# The Young's modulus, volume per atom and density of crystals that contain copper

For 9 crystals that contain copper, the table shows the Young's modulus, volume per atom and density. These were obtained from PBEsol calculations in SIESTA. The mean atomic mass in the table was not calculated. It is taken from the formula.

| crystal | structure | Young's modulus (GPa) | mean atomic mass (u) | volume per atom (Å³) | density (g/cm³) |
|---|---|---|---|---|---|
| CuO | wurtzite | 48.5 | 39.77 | 11.04 | 5.981 |
| CuRh3 | Pmmm | 318.5 | 93.07 | 13.14 | 11.760 |
| Cu2AgRh | P2/m | 165.6 | 84.47 | 13.41 | 10.462 |
| LiCuPd | Imma | 127.1 | 58.97 | 14.59 | 6.714 |
| CuCl | rock salt | 39.8 | 49.50 | 15.76 | 5.216 |
| NaCu3S2 | C2/m | 58.0 | 46.29 | 15.91 | 4.832 |
| CaMgCuS3 | P-62m | 38.7 | 37.35 | 20.46 | 3.031 |
| InCuSn2 | P4/mmm | 25.3 | 103.95 | 22.25 | 7.756 |
| AlCdCuHgSe4 | I-4 | 44.3 | 89.93 | 24.61 | 6.069 |

Of all crystals in the table, CuRh3 has the highest Young's modulus, at 318.5 GPa. The lowest Young's modulus belongs to InCuSn2, at 25.3 GPa. As a tendency, the volume per atom is smaller in crystals whose Young's modulus is higher. This does not hold for every pair. Cu2AgRh and CuO go against this tendency. The Young's modulus of Cu2AgRh is higher, 165.6 GPa against 48.5 GPa. Yet its volume per atom is larger, 13.41 Å³ against 11.04 Å³.